Films that contain indium: minimum direct gap and electron affinity

The values of minimum direct gap and electron affinity in the table come from PBEsol+D3(BJ) calculations in Quantum ESPRESSO on 7 films that contain indium. A relaxation with PBEsol precedes these calculations and fixes the structures.

```
crystal,crystal structure,film,minimum direct gap (eV),electron affinity (eV)
InHO2(100),Pmn2_1,9.9 Å,1.73,4.87
In2O3(0001),R-3c,12.1 Å,1.29,5.09
Ga2InN3(100),Cmc2_1,9.9 Å,1.26,4.88
Ga3In3SbAs5(100),–,"12 Å, Sb at the surface",0.91,3.97
GaInAs2(100),–,"12 Å, As at the surface",0.89,4.11
InSb(110),–,"9 Å, Sb at the surface",0.79,3.86
In2SbAs(110),–,"9 Å, As at the surface",0.63,4.10
```

Crystals with a larger electron affinity mostly have a larger minimum direct gap as well. One exception involves In2O3(0001) and InHO2(100). The electron affinity of In2O3(0001) is larger (5.09 eV against 4.87 eV), but its minimum direct gap is smaller (1.29 eV against 1.73 eV). Despite a similar electron affinity, 4.87 eV for InHO2(100) and 4.88 eV for Ga2InN3(100), the two differ clearly in the minimum direct gap: 1.73 eV against 1.26 eV. The 3 crystals that contain antimony have a mean electron affinity of 3.98 eV, the others one of 4.74 eV. In2O3(0001) shows the largest electron affinity in the table (5.09 eV), while InSb(110) shows the smallest (3.86 eV).